The table lists the minimum optical phonon frequency, effective electron mass and maximum zone-centre phonon frequency without LO shift of 10 crystals that contain magnesium, calculated with LDA in SIESTA 5.4.2. The column for the mean atomic mass is derived from the chemical formula of each crystal.

```
crystal     structure  mean atomic mass (u)  min. optical phonon at Γ (cm⁻¹)  electron mass (mₑ)  max. phonon at Γ, no LO shift (cm⁻¹)
MgAgHBr2         Pmmm                    59                            31.40               0.301                                  1724
MgBe3O4            Pm                    14                           213.44               0.519                                   934
MgSiN2          I-42d                    20                           301.69               0.417                                   881
MgHfF6            R-3                    40                           -52.49               0.538                                   708
MgZnSn2O6          R3                    42                           140.26               0.223                                   631
MgCdS2           R-3m                    50                            63.32               0.269                                   397
Na2MgZnAs2      P-4m2                    48                           104.16               0.070                                   322
Y2Mg3As4        P-43m                    61                            65.22               0.401                                   322
MgCdSe2          P3m1                    74                            37.19               0.122                                   289
MgZnTe2          P3m1                    86                            35.78               0.117                                   273
```

- A tendency is seen for the effective electron mass to be larger where the maximum zone-centre phonon frequency without LO shift is higher.
- An exception to this tendency is MgAgHBr2: its maximum zone-centre phonon frequency without LO shift is higher than that of MgHfF6 (1724 cm⁻¹ against 708 cm⁻¹), yet its effective electron mass is smaller (0.301 mₑ against 0.538 mₑ).
- A further exception is found for MgZnSn2O6 and Y2Mg3As4: the maximum zone-centre phonon frequency without LO shift of MgZnSn2O6 is higher (631 cm⁻¹ against 322 cm⁻¹), yet its effective electron mass is smaller (0.223 mₑ against 0.401 mₑ).
- When the table is divided into the 3 crystals that contain zinc and the rest, mean values of the effective electron mass of 0.137 mₑ and 0.367 mₑ are found.
- Among the listed crystals, the effective electron mass of MgHfF6 is largest and that of Na2MgZnAs2 is smallest, with 0.538 mₑ and 0.070 mₑ respectively.

In the phonon table, imaginary frequencies are listed as negative values. A negative entry indicates that the structure is not stable in this form.